For 12 crystals that contain zinc, AM05 calculations in ABINIT 10.8.3 yield the band gaps shown in the table. We relax all structures with PBEsol before these calculations. The mean atomic mass column reflects the formula of each crystal, not a computed value.

```
crystal                band gap (eV)  mean atomic mass (u)
ZnS (wurtzite)                   2.3                  48.7
MgZn2CdSe2S2 (Cm)                1.7                  61.2
ZnTe (P6_222)                    0.5                  96.5
MgZnAl3GaO8 (R3m)                4.0                  26.3
ZnSiSbAs (I2_12_12_1)            0.3                  72.5
MgZn2CdSeS3 (Cm)                 1.7                  55.3
MgZnSi2S6 (P1)                   2.6                  33.8
ZnSiS3 (Cc)                      2.5                  37.9
MgZnO2 (Pm)                      1.8                  30.4
ZnSiSbP (I2_12_12_1)             0.4                  61.5
Zn3CdTeS3 (P3m1)                 0.2                  66.5
ZnTe (P6_422)                    0.5                  96.5
```

The band gap and the mean atomic mass mostly move in opposite directions across the table. Compare ZnTe (P6_222) and Zn3CdTeS3. The band gap of ZnTe (P6_222) is larger, 0.5 eV against 0.2 eV, yet its mean atomic mass of 96.5 u is higher than the 66.5 u of Zn3CdTeS3. The 3 crystals that contain tellurium have a mean band gap of 0.4 eV, the others 1.9 eV.